**Formation energy and entropy at 298 K of crystals of three elements**

The table below gives the formation energy and entropy at 298 K of 8 crystals of three elements, calculated with PET-OMAD-S in UPET.

| crystal | structure | formation energy (eV/atom) | entropy at 298 K (J/(K·mol of atoms)) |
|---|---|---|---|
| AlGa3P4 | R3m | -0.443 | 25.4 |
| Al2SbP | P3m1 | -0.267 | 28.1 |
| TaNb2B6 | R-3m | -0.767 | 14.4 |
| YScCu2 | Heusler | -0.228 | 40.6 |
| Sr4Te3Se | Pm-3m | -1.800 | 45.3 |
| ZrWC2 | P-6m2 | -0.210 | 17.7 |
| LiCdP | half-Heusler | -0.472 | 29.8 |
| AlCuTe2 | I-42d | -0.278 | 38.5 |

Within this set, knowing the entropy at 298 K of a crystal says little about its formation energy. Of the crystals listed, Sr4Te3Se has the highest entropy at 298 K, at 45.3 J/(K·mol of atoms), and TaNb2B6 the lowest entropy at 298 K, at 14.4 J/(K·mol of atoms).